Point defects in crystals that contain cadmium: calculated distance to the site's neighbours and change in volume per atom

Listed below are the distance to the site's neighbours and change in volume per atom of 12 point defects in crystals that contain cadmium, as calculated using PBE and the Quantum ESPRESSO code.

\begin{tabular}{lrrrr}
\hline
crystal & crystal structure & defect & mean distance to neighbours (Å) & change in volume (\%) \\
\hline
Ca2CdGe & Fmmm & 25\% Hf & 3.440 & -5.4 \\
Cd2HgSeS2 & P3m1 & Mn-doped, cell of 24 atoms & 2.447 & -1.6 \\
ZnCdTeSe & P3m1 & As-doped, cell of 36 atoms & 2.483 & -1.6 \\
CaLi4CdGe2 & R-3m & In-doped, cell of 32 atoms & 3.015 & -1.5 \\
Zn2CdS3 & I-4m2 & Au-doped, cell of 30 atoms & 2.489 & -1.1 \\
AlInCdO4 & R3m & Si-doped, cell of 28 atoms & 1.782 & 0.0 \\
BaCdSbF & P4/nmm & 12.5\% Te & 3.075 & 0.5 \\
ZnCdHg2Te4 & Pmm2 & In-doped, cell of 32 atoms & 2.886 & 0.9 \\
MgCdTe2 & P3m1 & Br-doped, cell of 36 atoms & 3.071 & 1.0 \\
MgCd3S4 & Amm2 & 16.7\% In & 2.598 & 2.3 \\
CdPbTe2 & R-3m & 25\% Bi & 3.170 & 2.4 \\
Zn5CdS6 & P3m1 & In-doped, cell of 36 atoms & 2.642 & 2.5 \\
\hline
\end{tabular}

The distance to the site's neighbours and the change in volume per atom appear to be unrelated in this table. The change in volume per atom ranges from -5.4 % for Ca2CdGe with 25% Hf to 2.5 % for In-doped Zn5CdS6.